**Calculated refractive index and minimum direct gap for crystals of three elements**

The table lists the refractive index and minimum direct gap of 10 crystals of three elements. All values were calculated with PBEsol in the unnamed code.

```
crystal                long-wavelength refractive index  minimum direct gap (eV)
YClO (P4/nmm)                                     2.103                      4.9
K4Br3Cl (Im-3m)                                   1.702                      4.1
Ti3SnO8 (Immm)                                    2.611                      1.7
In2Ge2O7 (C2/m)                                   1.999                      2.0
ScCuS2 (I-42d)                                    2.946                      1.3
Mg3BeTe4 (P-43m)                                  2.480                      2.4
ScAlN2 (Pna2_1)                                   2.443                      2.6
TiCoSb (half-Heusler)                             4.453                      1.8
PbTiO3 (P4mm)                                     2.644                      2.4
BeCN2 (I-42d)                                     2.195                      3.7
```

In most cases, the refractive index is lower where the minimum direct gap is larger. This is a tendency, not a rule. One exception is ScAlN2. It has a larger minimum direct gap than In2Ge2O7 (2.6 eV against 2.0 eV), but its refractive index is higher (2.443 against 1.999). For the 3 crystals that contain titanium, the refractive index averages 3.236. For the remaining crystals it averages 2.267.